The workflow computed effective hole mass, effective electron mass and minimum direct gap for 8 crystals of three elements. It used LDA as the method and VASP 6.6.1 as the program. The results are collected in the following table. The crystal structures were relaxed beforehand with PBE. The mean atomic mass is not a calculated result. It follows directly from the chemical formula.

```
crystal   structure  hole mass (mₑ)  electron mass (mₑ)  mean atomic mass (u)  minimum direct gap (eV)
HfS2O6         Pa-3             2.6                1.09                  37.6                     3.86
Al3GaS6          R3             0.7                0.67                  34.3                     1.94
MgHfO3         Cmce             1.4                0.54                  50.2                     3.27
Ba3CaBr8      Pm-3m             0.9                0.44                  90.9                     3.56
Ge3Se2O4         C2             1.5                0.30                  48.9                     1.03
PbAs2S4        Pnma             0.8                0.25                  69.3                     0.87
ZnCd4S5        Imm2             0.3                0.10                  67.5                     0.89
ZnCd4Se5       Imm2             0.1                0.04                  91.0                     0.31
```

In this table, a larger effective hole mass tends to go with a larger minimum direct gap. The tendency has exceptions. Ge3Se2O4 and Ba3CaBr8 are an example of an exception. Although the effective hole mass of Ge3Se2O4 is larger, at 1.5 mₑ against 0.9 mₑ, its minimum direct gap is smaller, at 1.03 eV against 3.56 eV.